All entries in the table come from MACE-MPA-0 calculations in MACE 0.3.16 and give the mean nearest-neighbour distance, maximum zone-centre phonon frequency without LO shift and minimum optical phonon frequency of 11 crystals of three elements.

| crystal | structure | mean nearest-neighbour distance (Å) | max. phonon at Γ, no LO shift (cm⁻¹) | min. optical phonon at Γ (cm⁻¹) |
|---|---|---|---|---|
| Co3IrSi4 | R3 | 2.3375 | 414.49 | 122.73 |
| NiMoP2 | P6_3/mmc | 2.3313 | 300.10 | 93.45 |
| NbCo6Mo | P-6m2 | 2.5011 | 257.53 | 123.68 |
| CoNi6Pd | Pmm2 | 2.4810 | 269.61 | 122.47 |
| Sc6Al2O | Fm-3m | 2.4051 | 398.97 | 73.58 |
| FePtB | Cm | 2.0711 | 566.52 | 59.96 |
| KScO2 | R-3m | 2.3144 | 499.99 | 114.63 |
| Mo2Si3C5 | P3m1 | 1.9159 | 720.81 | 72.16 |
| Zn2SeS | P-4m2 | 2.4044 | 263.54 | 78.08 |
| TiGeO3 | R-3 | 1.9401 | 654.45 | 79.06 |
| K2PdF4 | I4/mmm | 2.2941 | 448.31 | 72.84 |

Across the table, a larger mean nearest-neighbour distance generally occurs with a lower maximum zone-centre phonon frequency without LO shift. Co3IrSi4 runs against this trend: its mean nearest-neighbour distance is larger than that of NiMoP2 (2.3375 Å against 2.3313 Å), yet its maximum zone-centre phonon frequency without LO shift is higher (414.49 cm⁻¹ against 300.10 cm⁻¹). NiMoP2 and KScO2 have nearly the same mean nearest-neighbour distance, 2.3313 Å and 2.3144 Å, but their maximum zone-centre phonon frequency without LO shift differs clearly, 300.10 cm⁻¹ against 499.99 cm⁻¹.